This table contains 9 crystals that contain boron. Their density and volume per atom were not taken from experiment but calculated with PBE in VASP. The mean atomic mass listed in the table follows from the formula of each crystal rather than from the computed results.

| crystal | density (g/cm³) | mean atomic mass (u) | volume per atom (Å³) |
|---|---|---|---|
| RuB5 (Cmmm) | 5.57 | 26 | 7.7 |
| SiB (rock salt) | 3.20 | 19 | 10.1 |
| B2Se (Pmna) | 4.69 | 34 | 11.9 |
| Ru3B2 (P4/mmm) | 8.11 | 65 | 13.3 |
| BP4 (I4/mmm) | 2.84 | 27 | 15.7 |
| Sc3BN2 (P4mm) | 2.88 | 29 | 16.7 |
| LaB (CsCl type) | 6.26 | 75 | 19.9 |
| Pt2B2Cl (P4mm) | 7.20 | 89 | 20.6 |
| BAs (Pmma) | 2.31 | 43 | 30.8 |

A tendency is seen for the volume per atom to be larger where the mean atomic mass is higher. One deviation is found for B2Se and BP4. The mean atomic mass is 34 u for B2Se and 27 u for BP4, while the volume per atom is 11.9 Å³ and 15.7 Å³, so the volume per atom of B2Se is smaller despite its higher mean atomic mass. Likewise, a higher mean atomic mass is obtained for Ru3B2 than for Sc3BN2 (65 u against 29 u), while the volume per atom of Ru3B2, at 13.3 Å³, is smaller than the 16.7 Å³ computed for Sc3BN2. At the upper end of the range of volume per atom lies BAs with 30.8 Å³. At the lower end lies RuB5 with 7.7 Å³.